Given below: lattice parameter a and density of 11 crystals of space group Imma that contain selenium. All values were calculated with PET-OMAD-S, using UPET 0.3.1.

```
crystal     a (Å)  density (g/cm³)
K2Li2SeS    6.170              2.5
Mg3ZnTeSe3  7.765              4.9
SnSeS       7.378              5.2
TiSnSe4     7.100              5.6
LaGaSe3     6.868              6.0
MoSe3       7.123              6.3
HfSnSe4     7.412              6.6
WSnSe4      6.811              6.8
WSe3        7.085              7.8
Pb2SeS      8.494              8.1
Pb4Se3S     6.057              8.2
```

The lattice parameter a is largest for Pb2SeS (8.494 Å) and smallest for Pb4Se3S (6.057 Å). The density does not follow the lattice parameter a in any clear way.